Listed are 11 crystals of space group Imm2 that contain oxygen with their shear modulus, minimum optical phonon frequency, density and longitudinal speed of sound, as calculated with SevenNet-0 in SevenNet.

<table>
<tr><th>crystal</th><th>shear modulus (GPa)</th><th>min. optical phonon at Γ (cm⁻¹)</th><th>density (g/cm³)</th><th>longitudinal speed of sound (km/s)</th></tr>
<tr><td>SrRu2PbO6</td><td>35</td><td>56.5</td><td>7.8</td><td>5.0</td></tr>
<tr><td>Nb2CO</td><td>85</td><td>114.0</td><td>7.7</td><td>6.9</td></tr>
<tr><td>Cd3Cu4O7</td><td>24</td><td>41.6</td><td>6.8</td><td>4.2</td></tr>
<tr><td>HfTiSiGeO8</td><td>113</td><td>79.6</td><td>6.1</td><td>7.8</td></tr>
<tr><td>SrCaRu2O6</td><td>38</td><td>43.2</td><td>5.8</td><td>6.0</td></tr>
<tr><td>AlGaCu2O4</td><td>57</td><td>52.3</td><td>5.5</td><td>6.6</td></tr>
<tr><td>Ti2NbSnO8</td><td>78</td><td>87.6</td><td>5.2</td><td>7.5</td></tr>
<tr><td>Mg2Cu3O5</td><td>18</td><td>66.5</td><td>4.8</td><td>4.6</td></tr>
<tr><td>Mg2Zn3O5</td><td>41</td><td>85.5</td><td>4.4</td><td>6.4</td></tr>
<tr><td>TiNbO4</td><td>15</td><td>84.8</td><td>3.0</td><td>6.1</td></tr>
<tr><td>YNbO4</td><td>16</td><td>37.0</td><td>3.0</td><td>6.1</td></tr>
</table>

The longitudinal speed of sound is highest for HfTiSiGeO8, at 7.8 km/s, and lowest for Cd3Cu4O7, at 4.2 km/s. In most cases, the longitudinal speed of sound increases as the shear modulus does. An exception: the shear modulus of Cd3Cu4O7 is higher than that of TiNbO4 (24 GPa against 15 GPa), whereas its longitudinal speed of sound is lower (4.2 km/s against 6.1 km/s). The 3 crystals that contain titanium have a mean longitudinal speed of sound of 7.1 km/s, the others one of 5.7 km/s.